What follows are the calculated density of states near the Fermi level and work function of 7 films with (11-20) faces. The method was vdW-DF2, and the program was SIESTA. The atomic positions and cells come from an earlier relaxation with PBE.

```json
[
  {"crystal": "LaY(11-20)", "crystal structure": "P3m1", "film": "5.5 Å", "DOS within 0.2 eV of the Fermi level (states/eV per atom)": 2.240, "work function (eV)": 2.206},
  {"crystal": "Ti2PBr(11-20)", "crystal structure": "P-6m2", "film": "6.7 Å", "DOS within 0.2 eV of the Fermi level (states/eV per atom)": 1.006, "work function (eV)": 3.665},
  {"crystal": "TiAl2CoNi2(11-20)", "crystal structure": "P3m1", "film": "4.1 Å", "DOS within 0.2 eV of the Fermi level (states/eV per atom)": 0.904, "work function (eV)": 4.378},
  {"crystal": "HfTaN2(11-20)", "crystal structure": "P-6m2", "film": "4.6 Å", "DOS within 0.2 eV of the Fermi level (states/eV per atom)": 0.735, "work function (eV)": 3.743},
  {"crystal": "La3ScGe3(11-20)", "crystal structure": "P-6m2", "film": "11.7 Å", "DOS within 0.2 eV of the Fermi level (states/eV per atom)": 0.679, "work function (eV)": 2.777},
  {"crystal": "InNiAuSn(11-20)", "crystal structure": "P3m1", "film": "8.4 Å", "DOS within 0.2 eV of the Fermi level (states/eV per atom)": 0.591, "work function (eV)": 4.376},
  {"crystal": "Ti2CN(11-20)", "crystal structure": "R-3m", "film": "9.1 Å", "DOS within 0.2 eV of the Fermi level (states/eV per atom)": 0.485, "work function (eV)": 3.641}
]
```

Sorting the crystals by work function does not sort them by density of states near the Fermi level in any recognisable way. The work function spans a range from 2.206 eV for LaY(11-20) to 4.378 eV for TiAl2CoNi2(11-20).